The table lists the maximum atomic spin moments of 7 crystals of two elements, calculated with LDA (VWN) in FLEUR. The geometries were taken from an earlier relaxation with PBEsol. Values of the mean atomic mass were taken from the formula of each crystal rather than from the calculations.

| crystal | structure | mean atomic mass (u) | max. spin moment of an atom (μB) |
|---|---|---|---|
| NiPt | WC type | 126.89 | 0.799 |
| NiRh | WC type | 80.80 | 0.805 |
| MnZn | CsCl type | 60.16 | 2.690 |
| AlFe2 | cubic Laves | 46.22 | 1.376 |
| CoO | rock salt | 37.47 | 2.265 |
| NiO | Cmc2_1 | 37.35 | 0.946 |
| MnO | rock salt | 35.47 | 3.974 |

Among these crystals, the maximum atomic spin moment was largest for MnO, with 3.974 μB, and smallest for NiPt, with 0.799 μB. Crystals with a larger maximum atomic spin moment mostly showed a lower mean atomic mass. One deviation concerned MnZn and NiO. Although MnZn had the larger maximum atomic spin moment, with 2.690 μB against 0.946 μB, its mean atomic mass (60.16 u) was higher than that of NiO (37.35 u). The mean maximum atomic spin moment was 0.850 μB among the 3 crystals that contain nickel and 2.576 μB among the others. The mean atomic mass of NiPt (126.89 u) and that of NiRh (80.80 u) differed clearly, although their maximum atomic spin moment was nearly the same, at 0.799 μB and 0.805 μB.